## Crystals that contain barium, calculated c-axis product of resistivity and mean free path and density of states near the Fermi level

The following c-axis product of resistivity and mean free path and density of states near the Fermi level of 8 crystals that contain barium come from calculations I ran in the unnamed code with r2SCAN.

```
crystal   structure  c-axis product of resistivity and mean free path (×10⁻¹⁶ Ω m²)  DOS within 0.2 eV of the Fermi level (states/eV per atom)
BaMgSi3       I-4m2                                                            23.5                                                       0.29
BaSi2          R-3m                                                            49.1                                                       0.31
BaRu2As2     I4/mmm                                                            38.1                                                       0.34
BaZn3Ga        I4mm                                                            16.6                                                       0.54
BaMgAl3       I-4m2                                                            33.0                                                       0.34
BaZn2Ni         R3m                                                            22.5                                                       0.63
BaAlSi        P-6m2                                                            45.9                                                       0.48
BaAlGa        P-6m2                                                            74.8                                                       0.58
```

The c-axis product of resistivity and mean free path ranges from 16.6 ×10⁻¹⁶ Ω m² for BaZn3Ga to 74.8 ×10⁻¹⁶ Ω m² for BaAlGa. In this set, knowing the c-axis product of resistivity and mean free path of a crystal tells little about its density of states near the Fermi level. Among the 3 entries that contain aluminium, the c-axis product of resistivity and mean free path averages 51.2 ×10⁻¹⁶ Ω m². The remaining crystals average 30.0 ×10⁻¹⁶ Ω m².